The substitution energy, density of states near the Fermi level, distance to the site's neighbours and change in volume per atom of 10 carbon-doped crystals that contain nitrogen were calculated with PBEsol in VASP, and the results are collected in the following table.

<table>
<tr><th>crystal</th><th>crystal structure</th><th>defect</th><th>substitution energy (eV)</th><th>DOS within 0.4 eV of the Fermi level (states/eV per atom)</th><th>mean distance to neighbours (Å)</th><th>change in volume (%)</th></tr>
<tr><td>Ga2AsN</td><td>R3m</td><td>C-doped, cell of 28 atoms</td><td>1.1</td><td>0.130</td><td>2.0454</td><td>-0.6</td></tr>
<tr><td>Cu2NF</td><td>P-4m2</td><td>C-doped, cell of 32 atoms</td><td>1.4</td><td>0.339</td><td>1.8735</td><td>-0.3</td></tr>
<tr><td>AlGaAsN</td><td>P3m1</td><td>C-doped, cell of 36 atoms</td><td>1.3</td><td>0.114</td><td>2.0318</td><td>-0.3</td></tr>
<tr><td>HfWN2</td><td>P-6m2</td><td>C-doped, cell of 36 atoms</td><td>0.7</td><td>0.341</td><td>2.2029</td><td>0.1</td></tr>
<tr><td>Re2N</td><td>P6_3/mmc</td><td>C-doped, cell of 24 atoms</td><td>-0.1</td><td>0.364</td><td>2.1481</td><td>0.1</td></tr>
<tr><td>HfN</td><td>zinc blende</td><td>C-doped, cell of 32 atoms</td><td>2.1</td><td>0.329</td><td>2.1336</td><td>0.3</td></tr>
<tr><td>ZrHf2TiN4</td><td>Pmmm</td><td>C-doped, cell of 32 atoms</td><td>1.6</td><td>0.329</td><td>2.1885</td><td>0.5</td></tr>
<tr><td>ZrHfN2</td><td>P4/mmm</td><td>C-doped, cell of 32 atoms</td><td>1.6</td><td>0.298</td><td>2.2532</td><td>0.5</td></tr>
<tr><td>ZrHf3N4</td><td>P4/mmm</td><td>C-doped, cell of 32 atoms</td><td>1.7</td><td>0.294</td><td>2.2425</td><td>0.5</td></tr>
<tr><td>Zr4HfN5</td><td>R-3m</td><td>C-doped, cell of 30 atoms</td><td>1.8</td><td>0.312</td><td>2.2702</td><td>0.5</td></tr>
</table>

Change in volume per atom and substitution energy are positively correlated in this set: crystals whose change in volume per atom is larger mostly have a higher substitution energy. This does not apply to every pair. C-doped ZrHf2TiN4 has a larger change in volume per atom than C-doped HfN (0.5 % and 0.3 %) and nevertheless a lower substitution energy (1.6 eV and 2.1 eV). The substitution energy ranges from -0.1 eV for C-doped Re2N to 2.1 eV for C-doped HfN.